# Calculated maximum gap near the Fermi level and maximum shift of a host atom of point defects in crystals that contain selenium

Using CP2K, the maximum gap near the Fermi level and maximum shift of a host atom were calculated at the PBE+D3 level for 8 point defects in crystals that contain selenium, and the values are summarised in the following table.

\begin{tabular}{lrrrr}
\hline
crystal & crystal structure & defect & max. gap near the Fermi level (eV) & max. shift of a host atom (Å) \\
\hline
Hg2TeSe & R3m & Te vacancy, cell of 27 atoms & 0.30 & 0.87 \\
SiSnSe2S2 & Pm & Se interstitial, cell of 25 atoms & 0.41 & 0.71 \\
Sn4SeS7 & Pm & S vacancy (site 6 of 7), cell of 23 atoms & 0.40 & 0.66 \\
Zn3CdSe2S2 & P3m1 & Cd vacancy, cell of 31 atoms & 1.16 & 0.36 \\
Te2Se7 & P1 & Se vacancy (site 5 of 7), cell of 35 atoms & 0.46 & 0.24 \\
Cd3SeS2 & P3m1 & Cd interstitial, cell of 37 atoms & 0.45 & 0.17 \\
Sn4Se3S5 & Pm & Se-on-Sn antisite (site 3 of 4), cell of 24 atoms & 0.68 & 0.06 \\
SnSeS & P6\_3mc & S-on-Se antisite, +1.6\% biaxial strain in the (0001) plane, cell of 24 atoms & 0.50 & 0.03 \\
\hline
\end{tabular}

Broadly speaking, the maximum gap near the Fermi level and the maximum shift of a host atom move in opposite directions: where the former is larger, the latter is usually smaller. The comparison of the Cd vacancy in Zn3CdSe2S2 with the Cd interstitial in Cd3SeS2 runs counter to this trend. Although the Cd vacancy in Zn3CdSe2S2 has the larger maximum gap near the Fermi level of the two (1.16 eV against 0.45 eV), its maximum shift of a host atom is larger (0.36 Å against 0.17 Å).